### A table of mean nearest-neighbour distance and effective hole mass for sheets that contain selenium

Here are 6 sheets that contain selenium, each with its mean nearest-neighbour distance and effective hole mass as calculated with LDA in VASP.

```json
[
  {"crystal": "GaSe", "form": "single layer", "mean nearest-neighbour distance (Å)": 2.420, "hole mass (mₑ)": 2.98},
  {"crystal": "Sb4Te3Se3", "form": "single layer", "mean nearest-neighbour distance (Å)": 2.759, "hole mass (mₑ)": 0.79},
  {"crystal": "MnSnP2Se6", "form": "single layer", "mean nearest-neighbour distance (Å)": 2.326, "hole mass (mₑ)": 0.75},
  {"crystal": "SnSeS", "form": "2 layers", "mean nearest-neighbour distance (Å)": 2.615, "hole mass (mₑ)": 0.41},
  {"crystal": "HfSe2", "form": "single layer", "mean nearest-neighbour distance (Å)": 2.636, "hole mass (mₑ)": 0.15},
  {"crystal": "Ge2SeS", "form": "single layer", "mean nearest-neighbour distance (Å)": 2.430, "hole mass (mₑ)": 0.13}
]
```

GaSe has the largest effective hole mass in the table, at 2.98 mₑ. Ge2SeS has the smallest effective hole mass, at 0.13 mₑ. Knowing the mean nearest-neighbour distance of a crystal in this table says little about its effective hole mass. Compare GaSe and Ge2SeS. Their mean nearest-neighbour distance is nearly equal, 2.420 Å and 2.430 Å, while their effective hole mass clearly differs, 2.98 mₑ and 0.13 mₑ.